**Zinc-doped crystals: change in volume per atom and distance to the site's neighbours**

This entry recorded the change in volume per atom and distance to the site's neighbours of 9 zinc-doped crystals. All values were calculated at the r2SCAN+D4 level with the unnamed plane-wave code.

```
crystal   crystal structure                                                                defect  change in volume (%)  mean distance to neighbours (Å)
BaCu2O2            I4_1/amd                                            Zn-doped, cell of 30 atoms                 1.149                             1.90
LaAlO3                 R-3c                                            Zn-doped, cell of 70 atoms                 0.922                             2.00
AlAgO2                 R-3m                                            Zn-doped, cell of 28 atoms                 1.297                             2.06
AlAg2BS4                I-4                                            Zn-doped, cell of 40 atoms                 2.504                             2.28
LiAuS                  Fddd                                            Zn-doped, cell of 24 atoms                -0.469                             2.37
Ga7As3P4                 R3                                            Zn-doped, cell of 28 atoms                -0.251                             2.38
InAs                   Imm2  Zn-doped, +2.25% biaxial strain in the (110) plane, cell of 32 atoms                -1.262                             2.53
GaAg3            Cu3Au type                                            Zn-doped, cell of 32 atoms                -0.508                             2.85
RbAu              CsCl type                                            Zn-doped, cell of 32 atoms                 0.579                             3.65
```

Crystals with a larger change in volume per atom tended to have a smaller distance to the site's neighbours. An exception was Zn-doped AlAg2BS4: its change in volume per atom of 2.504 % was larger than the 1.149 % of Zn-doped BaCu2O2, yet its distance to the site's neighbours, 2.28 Å, was larger than that of Zn-doped BaCu2O2, 1.90 Å.

Zn-doped RbAu and Zn-doped LiAuS likewise did not follow the tendency: with 0.579 % against -0.469 %, Zn-doped RbAu had the larger change in volume per atom, while its distance to the site's neighbours was larger, at 3.65 Å against 2.37 Å for Zn-doped LiAuS. The change in volume per atom ranged from -1.262 % for Zn-doped InAs to 2.504 % for Zn-doped AlAg2BS4. Divided into the 3 crystals that contain aluminium and the remaining ones, the table gave mean values of change in volume per atom of 1.574 % and -0.127 %.